Crystals that contain niobium compared by entropy at 298 K, linear thermal expansion coefficient at 300 K, longitudinal speed of sound and maximum zone-centre phonon frequency without LO shift

The values below are calculated with PET-OMAD-S in UPET 0.3.1 and cover the entropy at 298 K, linear thermal expansion coefficient at 300 K, longitudinal speed of sound and maximum zone-centre phonon frequency without LO shift of 7 crystals that contain niobium.

```
crystal   structure  entropy at 298 K (J/(K·mol of atoms))  linear thermal expansion at 300 K (×10⁻⁶/K)  longitudinal speed of sound (km/s)  max. phonon at Γ, no LO shift (cm⁻¹)
LiNbO3          R3c                                   17.8                                         11.0                                 6.6                                864.45
KNbO2      P6_3/mmc                                   19.6                                         10.0                                 6.9                                643.69
NbCu3Se4      P-43m                                   35.8                                          9.8                                 3.4                                307.88
NbAlRu2     Heusler                                   25.6                                          6.4                                 6.5                                305.55
NbSb2          C2/m                                   35.0                                          7.8                                 4.7                                237.55
TaNbW2         Pmmm                                   34.9                                          6.1                                 4.4                                249.90
NbP         WC type                                   22.5                                          7.3                                 6.8                                363.76
```

Of all crystals listed, LiNbO3 shows the highest maximum zone-centre phonon frequency without LO shift, at 864.45 cm⁻¹, while NbSb2 shows the lowest, at 237.55 cm⁻¹. In most cases, the crystal with the higher maximum zone-centre phonon frequency without LO shift has the lower entropy at 298 K. Compared with TaNbW2, NbCu3Se4 has a higher maximum zone-centre phonon frequency without LO shift (307.88 cm⁻¹ against 249.90 cm⁻¹) but a higher entropy at 298 K (35.8 J/(K·mol of atoms) against 34.9 J/(K·mol of atoms)), contrary to the trend.